**Films that contain magnesium: surface energy, ionisation energy and band gap**

The table below lists the surface energy, ionisation energy and band gap of 15 films that contain magnesium, as calculated with PBEsol in the unnamed plane-wave code.

| crystal | crystal structure | film | surface energy (J/m²) | ionisation energy (eV) | band gap (eV) |
|---|---|---|---|---|---|
| NaMgF3(001) | Pnma | 10.7 Å | 0.67 | 8.0 | 5.901 |
| MgSiO3(110) | Cmcm | 10.3 Å | 1.53 | 6.1 | 3.344 |
| MgH2(100) | rutile | 20.1 Å | 0.65 | 6.0 | 3.051 |
| Mg2Zn2HgSe5(100) | I-4m2 | 4.1 Å | 0.33 | 5.6 | 1.807 |
| MgZn3O4(11-20) | R3m | 4.8 Å | 1.16 | 5.7 | 1.804 |
| SrMg2As2(10-11) | P-3m1 | 6.8 Å | 0.55 | 3.9 | 1.530 |
| Mg2ZnO3(11-20) | P-3m1 | 9.0 Å | 2.03 | 4.8 | 1.462 |
| MgTe(10-10) | NiAs type | 10.9 Å | 0.51 | 5.7 | 1.420 |
| Mg2SbN3(100) | Cmc2_1 | 5.1 Å | 1.35 | 4.7 | 1.298 |
| BaMg2As2(11-20) | P-3m1 | 13.4 Å | 0.74 | 4.1 | 1.260 |
| MgSe(110) | rock salt | 11.7 Å | 0.80 | 5.0 | 1.172 |
| Mg6Se5S(010) | C2/m | 17.2 Å | 0.80 | 4.9 | 1.136 |
| MgGeN2(11-20) | P3m1 | 9.6 Å | 1.15 | 4.8 | 0.836 |
| Mg3P2(11-20) | P-3m1 | 10.3 Å | 0.96 | 4.4 | 0.818 |
| MgVO3(110) | Cmcm | 18.6 Å | 1.19 | 3.9 | 0.423 |

A general tendency may be observed here: the larger the band gap, the higher, as a rule, the ionisation energy. The tendency does not hold in every case. Compare SrMg2As2(10-11) and Mg6Se5S(010): the former has the larger band gap (1.530 eV against 1.136 eV), but its ionisation energy is lower (3.9 eV against 4.9 eV).